# The band gap, density and effective electron mass of crystals that contain sulfur

I ran SCAN calculations in VASP 6.6.1 for 9 crystals that contain sulfur, and the table below gives the band gap, density and effective electron mass that came out of them.

```
crystal    structure  band gap (eV)  density (g/cm³)  electron mass (mₑ)
Cd4TeSe2S         Pm          0.612              5.5                 0.1
CdPbS2           R3m          1.202              5.4                 0.7
RbBiS2          R-3m          1.547              5.2                 0.3
PbS         P6_3/mmc          1.609              6.2                 0.3
CsAu3S2        P-3m1          2.320              7.4                 0.4
La2HS2F        P-6m2          2.429              5.3                 0.5
ZnAlPS           R3m          2.550              3.2                 0.4
SiS2          P3_221          2.853              2.4                 0.6
CaMg2S3        P-3m1          3.283              2.7                 0.5
```

- The band gap tends to move opposite to the density, in the sense that crystals whose density is higher mostly have a smaller band gap.
- An example that does not follow the pattern is CsAu3S2, whose density of 7.4 g/cm³ exceeds the 5.4 g/cm³ of CdPbS2, while the band gap of CsAu3S2 (2.320 eV) is larger than that of CdPbS2 (1.202 eV).
- Of all the crystals in the table, CsAu3S2 has the highest density, at 7.4 g/cm³, while SiS2 has the lowest, at 2.4 g/cm³.